Listing of band gaps for crystals of space group P-3m1

We calculate band gaps for 8 crystals of space group P-3m1 with BLYP, using SIESTA 5.4.2, and list them below. Structure relaxation precedes these calculations and uses PBE. The mean atomic mass is not a calculated result. It follows from the formula.

```
crystal,mean atomic mass (u),band gap (eV)
Cs2Ca2Br3Cl3,69.20,4.27
Na3I2Cl,59.70,3.44
ScAl2N3,23.49,2.10
Zr2TiO6,36.26,1.94
Lu2Ge2O5,63.91,1.00
SnP,74.84,0.00
TiMo2N3,46.96,0.00
ZrAl4C4,27.47,0.00
```

Knowing the band gap of a crystal here says little about its mean atomic mass.

Calculations with BLYP usually give band gaps smaller than experiment.